This table holds calculated densities of states near the Fermi level for 16 crystals that contain cobalt. The calculations used WC and were run in FLEUR MaX-R8.1. Before these calculations, all structures had been relaxed with PBE. The mean atomic mass needs no calculation. It is fixed by the formula.

| crystal | structure | DOS within 0.2 eV of the Fermi level (states/eV per atom) | mean atomic mass (u) |
|---|---|---|---|
| V6CoCu | P-6m2 | 1.543 | 53.52 |
| Mn2CoNi | P2/m | 1.539 | 56.88 |
| Co3Ir | Cmmm | 1.375 | 92.25 |
| ZrCo2 | cubic Laves | 1.306 | 69.70 |
| Fe2CoNi | R3m | 1.199 | 57.33 |
| MnCoNi6 | P4/mmm | 1.186 | 58.25 |
| GaFe2Co | Heusler | 1.136 | 60.09 |
| Fe3Co2Ni | P4/mmm | 1.062 | 57.35 |
| Fe2CoNi | P2/m | 0.971 | 57.33 |
| MnCo | CsCl type | 0.890 | 56.94 |
| AlCo | P2_13 | 0.812 | 42.96 |
| Al4CoNi2Ru | R-3m | 0.513 | 48.16 |
| Co3PtSi3Ge | R3 | 0.459 | 66.10 |
| CoRuSi2 | P4/mmm | 0.435 | 54.04 |
| CoAuSi4 | R-3m | 0.362 | 61.37 |
| CoPd2PtSi4 | Pm | 0.266 | 72.40 |

The density of states near the Fermi level ranges from 0.266 states/eV per atom for CoPd2PtSi4 to 1.543 states/eV per atom for V6CoCu. In this table the mean atomic mass and the density of states near the Fermi level show no clear relation.